## Crystals of space group P4/mmm: net spin moment per atom and mean nearest-neighbour distance

For 9 crystals of space group P4/mmm, the net spin moment per atom and mean nearest-neighbour distance were calculated with PBEsol using VASP, and the results are collected in the table below.

| crystal | net moment per atom (μB) | mean nearest-neighbour distance (Å) |
|---|---|---|
| Fe5Co3Ni2 | 2.00 | 2.427 |
| Fe3Co4Ni5 | 1.43 | 2.455 |
| Mn2NiHg3 | 1.27 | 2.760 |
| DyYN2 | 1.26 | 2.418 |
| MnFeNi4Pd2 | 1.21 | 2.548 |
| MnCoPt6 | 0.91 | 2.713 |
| CaEuTi2O6 | 0.68 | 2.088 |
| Ba2SrRu3O9 | 0.27 | 2.135 |
| TiAl5AgMo | 0.08 | 2.734 |

Among these crystals, the mean nearest-neighbour distance is largest for Mn2NiHg3 (2.760 Å) and smallest for CaEuTi2O6 (2.088 Å). There is no evident relation in this table between the mean nearest-neighbour distance of a crystal and its net spin moment per atom. A similar mean nearest-neighbour distance, 2.760 Å for Mn2NiHg3 and 2.734 Å for TiAl5AgMo, does not imply a similar net spin moment per atom: the values are 1.27 μB and 0.08 μB.